**Ionisation energy, electron affinity and minimum direct gap of films that contain silicon**

Here we look at 10 films that contain silicon. The table shows their ionisation energy, electron affinity and minimum direct gap. We calculated these values with revTPSS, using VASP. The structures used here were not relaxed with the same method. They were relaxed beforehand with PBE.

| crystal | crystal structure | film | ionisation energy (eV) | electron affinity (eV) | minimum direct gap (eV) |
|---|---|---|---|---|---|
| SiGeO4(110) | C222_1 | 15.2 Å | 8.311 | 4.16 | 4.189 |
| TiSiO4(100) | Cmmm | 9.5 Å | 7.504 | 6.75 | 0.755 |
| SiO2(100) | P4_12_12 | 12.7 Å | 7.284 | 4.79 | 2.493 |
| Si5Se2O8(0001) | – | 9 Å, Se at the surface | 6.564 | 3.93 | 2.638 |
| Si5Ge(11-20) | P3m1 | 7.8 Å, H-capped | 4.793 | 3.57 | 1.226 |
| Si5Sn(11-20) | P3m1 | 8.0 Å, H-capped | 4.777 | 3.59 | 1.190 |
| Si3Ge(001) | Cmcm | 7.8 Å, H-capped | 4.766 | 3.54 | 1.229 |
| SiGe(11-20) | P-3m1 | 11.9 Å, H-capped | 4.524 | 3.55 | 1.109 |
| Si3Sn(10-10) | P-3m1 | 7.0 Å, H-capped | 4.455 | 3.88 | 0.615 |
| TiPtSi(110) | half-Heusler | 10.4 Å | 4.161 | 3.99 | 0.176 |

The minimum direct gap and the ionisation energy tend to move together. Where the minimum direct gap is larger, the ionisation energy is usually higher too. A few crystals may not follow this. The trend has exceptions, and Si3Ge(001) and TiSiO4(100) are one example. Si3Ge(001) has a larger minimum direct gap than TiSiO4(100) (1.229 eV versus 0.755 eV). Still, the ionisation energy of Si3Ge(001) is lower (4.766 eV versus 7.504 eV).